Here are band gaps for 6 crystals of space group P2/c. The calculations used MS2 and were carried out in VASP 6.6.1. The crystal structures were relaxed with r2SCAN before these calculations. Mean atomic masses were not calculated by the method. They are taken from the formula.

```
crystal,band gap (eV),mean atomic mass (u)
Hf2N2O,2.2,80
AgAuSn8,0.0,125
LuTaO4,4.3,70
ScTaO4,4.4,48
AuPdSn8,0.0,125
ZnWO4,3.0,52
```

The band gaps mostly run against the mean atomic masses. A crystal with a higher mean atomic mass usually has a smaller band gap. LuTaO4 and ZnWO4 are one exception to this. The mean atomic mass of LuTaO4 is higher (70 u against 52 u). Its band gap is larger (4.3 eV against 3.0 eV).